## Calculated maximum shift of a host atom and defect formation energy for point defects in crystals that contain germanium

The table lists maximum shift of a host atom and defect formation energy for 17 point defects in crystals that contain germanium, all calculated at the PET-OMat-S level with UPET.

```json
[
  {"crystal": "Ge3Sn3N8", "crystal structure": "R3", "defect": "Ge vacancy, cell of 27 atoms", "max. shift of a host atom (Å)": 0.683, "defect formation energy (eV)": 6.805},
  {"crystal": "ScInSiGeO7", "crystal structure": "P1", "defect": "Ge interstitial, cell of 34 atoms", "max. shift of a host atom (Å)": 1.441, "defect formation energy (eV)": 3.664},
  {"crystal": "PbGeO3", "crystal structure": "R3c", "defect": "Pb vacancy, cell of 29 atoms", "max. shift of a host atom (Å)": 0.725, "defect formation energy (eV)": 3.511},
  {"crystal": "SiGe", "crystal structure": "Amm2", "defect": "Ge interstitial, +1.5% biaxial strain in the (10-10) plane, cell of 33 atoms", "max. shift of a host atom (Å)": 2.089, "defect formation energy (eV)": 3.273},
  {"crystal": "Si5Ge3", "crystal structure": "Amm2", "defect": "Ge vacancy (next to 1 Ge and 3 Si), cell of 31 atoms", "max. shift of a host atom (Å)": 0.591, "defect formation energy (eV)": 3.212},
  {"crystal": "Si5Ge7", "crystal structure": "P3m1", "defect": "Ge vacancy (site 2 of 7), cell of 47 atoms", "max. shift of a host atom (Å)": 0.344, "defect formation energy (eV)": 3.174},
  {"crystal": "Ni6SiGe", "crystal structure": "P4/mmm", "defect": "Ge vacancy, cell of 31 atoms", "max. shift of a host atom (Å)": 0.043, "defect formation energy (eV)": 2.882},
  {"crystal": "TiPdGe", "crystal structure": "P-62m", "defect": "Ge vacancy (next to 3 Pd and 6 Ti), cell of 26 atoms", "max. shift of a host atom (Å)": 0.598, "defect formation energy (eV)": 2.566},
  {"crystal": "SrGe2", "crystal structure": "CdI2 type", "defect": "Sr vacancy, cell of 26 atoms", "max. shift of a host atom (Å)": 0.079, "defect formation energy (eV)": 2.364},
  {"crystal": "NiPdGe", "crystal structure": "P4/nmm", "defect": "Pd-on-Ge antisite, cell of 24 atoms", "max. shift of a host atom (Å)": 0.250, "defect formation energy (eV)": 2.120},
  {"crystal": "Ta4GeC3", "crystal structure": "P-43m", "defect": "C vacancy, cell of 63 atoms", "max. shift of a host atom (Å)": 0.142, "defect formation energy (eV)": 1.721},
  {"crystal": "Ge2SnTe2Se", "crystal structure": "P3m1", "defect": "Ge-on-Se antisite, cell of 24 atoms", "max. shift of a host atom (Å)": 0.117, "defect formation energy (eV)": 1.719},
  {"crystal": "Ge", "crystal structure": "P6_3/mmc", "defect": "Cu interstitial, cell of 49 atoms", "max. shift of a host atom (Å)": 0.036, "defect formation energy (eV)": 1.470},
  {"crystal": "Si3GeC2", "crystal structure": "Cmc2_1", "defect": "Li interstitial, cell of 25 atoms", "max. shift of a host atom (Å)": 0.104, "defect formation energy (eV)": 1.172},
  {"crystal": "CsGeI3", "crystal structure": "R3m", "defect": "Ge vacancy, cell of 44 atoms", "max. shift of a host atom (Å)": 0.328, "defect formation energy (eV)": 1.024},
  {"crystal": "Si2GeSn", "crystal structure": "Pmm2", "defect": "Si-on-Ge antisite, cell of 32 atoms", "max. shift of a host atom (Å)": 0.045, "defect formation energy (eV)": 0.089},
  {"crystal": "Si3Ge3SnC", "crystal structure": "Pmm2", "defect": "Sn-on-Si antisite (next to 2 C), cell of 32 atoms", "max. shift of a host atom (Å)": 0.342, "defect formation energy (eV)": -0.031}
]
```

Sorting by maximum shift of a host atom puts the crystals roughly, but not strictly, in order of rising defect formation energy. Compare the Sn-on-Si antisite in Si3Ge3SnC with the Ge vacancy in Ni6SiGe. The maximum shift of a host atom of the Sn-on-Si antisite in Si3Ge3SnC is 0.342 Å, that of the Ge vacancy in Ni6SiGe 0.043 Å, and yet the defect formation energy of the Sn-on-Si antisite in Si3Ge3SnC (-0.031 eV) is lower than that of the Ge vacancy in Ni6SiGe (2.882 eV). The Ge vacancy in Si5Ge7 and the Sn-on-Si antisite in Si3Ge3SnC have nearly the same maximum shift of a host atom (0.344 Å and 0.342 Å) but clearly different defect formation energies: 3.174 eV and -0.031 eV.